The table below lists the maximum zone-centre phonon frequency without LO shift, density, transverse speed of sound and shear modulus of 7 crystals that contain hafnium, all calculated with SevenNet-0 in SevenNet.

| crystal | structure | max. phonon at Γ, no LO shift (cm⁻¹) | density (g/cm³) | transverse speed of sound (km/s) | shear modulus (GPa) |
|---|---|---|---|---|---|
| Li2HfWO6 | R3 | 837.84 | 7.09 | 3.24 | 74 |
| Hf4CN3 | C2/m | 583.79 | 13.41 | 2.85 | 109 |
| ZrHf4W3C8 | Cm | 648.37 | 12.80 | 2.77 | 98 |
| ZrHfW2C4 | C2/m | 611.54 | 12.36 | 2.65 | 87 |
| Hf5NbN6 | C2/m | 516.26 | 12.72 | 2.61 | 87 |
| Zr2HfWSi4 | Pm | 392.13 | 8.14 | 2.50 | 51 |
| HfTiSe4 | Pc | 229.60 | 6.48 | 1.85 | 22 |

The transverse speed of sound and the maximum zone-centre phonon frequency without LO shift are broadly linked, in that crystals with a higher transverse speed of sound mostly show a higher maximum zone-centre phonon frequency without LO shift. One exception is Hf4CN3. Its transverse speed of sound of 2.85 km/s is higher than the 2.77 km/s of ZrHf4W3C8, but its maximum zone-centre phonon frequency without LO shift, at 583.79 cm⁻¹, is lower than that of ZrHf4W3C8, at 648.37 cm⁻¹.